### Volume per atom and density of crystals that contain hafnium

For each of 9 crystals that contain hafnium, we calculated the volume per atom and density with PBEsol, using GPAW.

| crystal | structure | volume per atom (Å³) | density (g/cm³) |
|---|---|---|---|
| Hf2C | CdI2 type | 16.2 | 12.6 |
| Hf2NiPtSi2 | P2_1/m | 15.1 | 12.2 |
| Zr3Hf5N8 | Cm | 11.6 | 11.5 |
| HfMo2N3 | Immm | 10.6 | 10.8 |
| Hf3TiO8 | Pmm2 | 10.7 | 9.2 |
| Hf3Ti3Al2C4 | P-3m1 | 13.8 | 7.8 |
| HfTiO4 | P4/nbm | 10.3 | 7.8 |
| HfTi3Si2Ge2 | Fmmm | 15.7 | 6.9 |
| Hf3Si2GeN8 | Pm | 13.8 | 6.7 |

- Of all the crystals in the table, Hf2C has the largest volume per atom (16.2 Å³) and HfTiO4 has the smallest volume per atom (10.3 Å³).
- Across the table, the density does not follow the volume per atom in any obvious way.
- Density follows directly from two numbers: the mean atomic mass and the volume per atom. Dividing the first, in u, by the second, in Å³, and multiplying by 1.6605 gives g/cm³.
- If we split the table into crystals that contain silicon and those that do not, the 3 in the first group have a mean volume per atom of 14.9 Å³ and the rest a mean of 12.2 Å³.